### Table of ionisation energy, mean nearest-neighbour distance, minimum direct gap and electron affinity for films with (001) faces

This table gives calculated ionisation energy, mean nearest-neighbour distance, minimum direct gap and electron affinity for 15 films with (001) faces. The method is PBE, and the calculations were done in GPAW.

<table>
<tr><th>crystal</th><th>crystal structure</th><th>film</th><th>ionisation energy (eV)</th><th>mean nearest-neighbour distance (Å)</th><th>minimum direct gap (eV)</th><th>electron affinity (eV)</th></tr>
<tr><td>Cs2CdF4(001)</td><td>I4/mmm</td><td>14.9 Å</td><td>5.505</td><td>2.492</td><td>4.570</td><td>1.50</td></tr>
<tr><td>SiGeO4(001)</td><td>P2/c</td><td>9.3 Å</td><td>7.437</td><td>1.736</td><td>3.129</td><td>4.31</td></tr>
<tr><td>MgS(001)</td><td>rock salt</td><td>12.9 Å</td><td>5.524</td><td>2.572</td><td>3.100</td><td>2.79</td></tr>
<tr><td>SiGeN2O(001)</td><td>P2_1</td><td>9.7 Å</td><td>6.472</td><td>1.719</td><td>2.694</td><td>4.02</td></tr>
<tr><td>CsGaS2(001)</td><td>C2/c</td><td>11.0 Å</td><td>5.240</td><td>2.601</td><td>2.647</td><td>2.59</td></tr>
<tr><td>SrS(001)</td><td>–</td><td>12 Å, Sr at the surface</td><td>4.566</td><td>2.995</td><td>2.590</td><td>1.98</td></tr>
<tr><td>MgTi2O5(001)</td><td>Cmcm</td><td>10.1 Å</td><td>6.120</td><td>1.855</td><td>2.584</td><td>3.90</td></tr>
<tr><td>TaNO(001)</td><td>P2_1/c</td><td>10.3 Å</td><td>6.921</td><td>1.979</td><td>1.871</td><td>5.06</td></tr>
<tr><td>KNaTe(001)</td><td>Pnma</td><td>14.1 Å</td><td>3.549</td><td>3.206</td><td>1.814</td><td>1.74</td></tr>
<tr><td>BaSrTe2(001)</td><td>–</td><td>13 Å, Ba at the surface</td><td>4.069</td><td>3.352</td><td>1.607</td><td>2.46</td></tr>
<tr><td>KNa2AuO2(001)</td><td>Pnnm</td><td>4.0 Å</td><td>2.223</td><td>2.174</td><td>1.360</td><td>0.86</td></tr>
<tr><td>Mg2ZnO3(001)</td><td>–</td><td>9 Å, Mg at the surface</td><td>4.379</td><td>2.049</td><td>1.345</td><td>3.03</td></tr>
<tr><td>NaMgAs(001)</td><td>P4/nmm</td><td>7.2 Å</td><td>3.018</td><td>2.903</td><td>1.051</td><td>1.98</td></tr>
<tr><td>Nb3N5(001)</td><td>Cmcm</td><td>10.3 Å</td><td>4.746</td><td>1.941</td><td>1.028</td><td>3.81</td></tr>
<tr><td>Si2Sn3O10(001)</td><td>–</td><td>8 Å, Si at the surface</td><td>7.723</td><td>1.832</td><td>0.541</td><td>7.28</td></tr>
</table>

Where the ionisation energy is higher, the electron affinity is mostly larger too. Cs2CdF4(001) and BaSrTe2(001) go against this. Although Cs2CdF4(001) has the higher ionisation energy of the two (5.505 eV and 4.069 eV), its electron affinity of 1.50 eV is smaller than the 2.46 eV of BaSrTe2(001).

The tendency also fails for MgS(001) and Nb3N5(001). With 5.524 eV against 4.746 eV, MgS(001) has the higher ionisation energy, but its electron affinity is smaller: 2.79 eV compared with 3.81 eV for Nb3N5(001). The ionisation energy ranges from 2.223 eV for KNa2AuO2(001) to 7.723 eV for Si2Sn3O10(001).